# Films with (001) faces: calculated surface energy, mean nearest-neighbour distance and minimum direct gap

The following table contains calculated surface energy, mean nearest-neighbour distance and minimum direct gap for 10 films with (001) faces. All calculations used PBE and were run in Quantum ESPRESSO.

```
crystal,crystal structure,film,surface energy (J/m²),mean nearest-neighbour distance (Å),minimum direct gap (eV)
Y2HfO5(001),Cmcm,10.9 Å,1.24,2.0970,3.227
GeSnO4(001),P2_1/c,5.1 Å,1.14,1.8644,1.059
TaAlO4(001),C2/m,18.6 Å,0.73,1.8760,3.975
Sc5PN4(001),I4/m,4.8 Å,0.60,2.1616,0.554
ScNbO4(001),I4_1/a,10.6 Å,0.55,1.9221,3.425
CaSe(001),rock salt,8.9 Å,0.37,2.9362,2.277
GaBiO3(001),C2/m,20.7 Å,0.33,2.0490,1.887
CdSb(001),Pbca,4.4 Å,0.27,2.7751,1.156
WSBr(001),F-43m,15.1 Å,0.25,2.4916,0.582
K2SnTe3(001),Cmce,4.4 Å,0.14,2.9983,1.464
```

There is a general tendency for the mean nearest-neighbour distance to decrease as the surface energy increases. Y2HfO5(001) and TaAlO4(001) depart from this trend: Y2HfO5(001) has the higher surface energy (1.24 J/m² against 0.73 J/m²), yet its mean nearest-neighbour distance is larger (2.0970 Å against 1.8760 Å). Another such case involves Sc5PN4(001) and GaBiO3(001). Here Sc5PN4(001) has the higher surface energy (0.60 J/m² versus 0.33 J/m²), whereas its mean nearest-neighbour distance (2.1616 Å) is larger than that of GaBiO3(001) (2.0490 Å). Across the table, the surface energy is highest for Y2HfO5(001) (1.24 J/m²) and lowest for K2SnTe3(001) (0.14 J/m²). Of the crystals listed, 5 contain oxygen. Their surface energy averages 0.80 J/m², whereas the remaining crystals average 0.33 J/m².